The rows hold 8 crystals of space group Pm. Their volume per atom and density are calculated values, obtained with PBEsol in VASP 6.6.1. Unlike the other values, mean atomic mass is taken directly from the formula.

```
crystal        volume per atom (Å³)  mean atomic mass (u)  density (g/cm³)
ZrWC                          13.06                    96             12.2
ZrHfTaSi                      18.71                   120             10.6
NbW2MoSi6Ge2                  13.99                    73              8.6
Ti2Ta2Si3Ge                   15.39                    77              8.3
GaIn5Sb3As2P                  29.86                    99              5.5
Al3Ga2In5As10                 25.39                    77              5.0
NaLuAl4                       20.05                    51              4.2
Al5GaP6                       20.41                    33              2.6
```

Sort the rows by volume per atom, and the density mostly falls. Exceptions exist. Take GaIn5Sb3As2P: its volume per atom, 29.86 Å³, is larger than that of NaLuAl4, 20.05 Å³. Yet its density, 5.5 g/cm³, is higher than that of NaLuAl4, 4.2 g/cm³. Why is GaIn5Sb3As2P the denser one? Its atoms are heavier on average, 99 u against 51 u for NaLuAl4. That outweighs the larger volume per atom of GaIn5Sb3As2P, since density is mass over volume. At the top for volume per atom stands GaIn5Sb3As2P, with 29.86 Å³. At the bottom stands ZrWC, with 13.06 Å³.

Not every crystal here is known to be makeable. Calculations of this kind cannot tell, and some exist only on paper.